This section treats 16 point defects in crystals that contain silicon. The table gives their change in volume per atom, substitution energy and distance to the site's neighbours, each computed with PET-MAD-S 1.6 in UPET 0.3.1.

| crystal | crystal structure | defect | change in volume (%) | substitution energy (eV) | mean distance to neighbours (Å) |
|---|---|---|---|---|---|
| TaSiC2 | R3m | P-doped, cell of 28 atoms | 3.335 | 0.2 | 2.28 |
| Si5Ge3C2 | Cm | Sn-doped, cell of 30 atoms | 1.786 | 1.4 | 2.46 |
| WSiGe | I4mm | In-doped, cell of 27 atoms | 1.777 | 1.3 | 2.74 |
| ZrCo2Si2 | I4/mmm | Al-doped, cell of 25 atoms | 0.935 | 1.1 | 2.31 |
| Si4SnC5 | R3m | B-doped, cell of 40 atoms | 0.912 | 1.1 | 1.96 |
| SiGe | I-4m2 | Al-doped, cell of 30 atoms | 0.911 | 0.2 | 2.44 |
| TiSi2 | P6_222 | Nb-doped, cell of 27 atoms | 0.512 | -0.1 | 2.68 |
| ZnSiN2 | R3m | Ga-doped, −1.6% biaxial strain in the (0001) plane, cell of 28 atoms | 0.465 | 1.3 | 1.84 |
| WSi2 | I4/mmm | Nb-doped, +2% biaxial strain in the (001) plane, cell of 27 atoms | 0.397 | -0.6 | 2.65 |
| HfTiSi2 | Pmn2_1 | As-doped, cell of 32 atoms | 0.379 | 0.3 | 2.68 |
| Cu2HgSiTe4 | I-42m | Al-doped, cell of 32 atoms | 0.375 | -1.2 | 2.61 |
| SiGe5 | Cm | P-doped, +1.5% biaxial strain in the (11-20) plane, cell of 24 atoms | 0.097 | 0.4 | 2.48 |
| Cs2SiSe4 | C2/m | Al-doped, cell of 28 atoms | 0.074 | -0.3 | 2.39 |
| Si4GeC3 | P-43m | B-doped, cell of 64 atoms | -1.095 | 1.1 | 1.87 |
| YIr2Si2 | P4/nmm | Hf-doped, cell of 30 atoms | -1.116 | 1.2 | 3.13 |
| SiGe2 | Pm | B-doped, cell of 24 atoms | -3.669 | 0.5 | 2.12 |

We find no clear connection between the substitution energy and the change in volume per atom of these crystals. P-doped TaSiC2 shows the largest change in volume per atom in the table (3.335 %), while B-doped SiGe2 shows the smallest (-3.669 %). The defects are neutral, and their energies refer to atoms exchanged with the pure elements.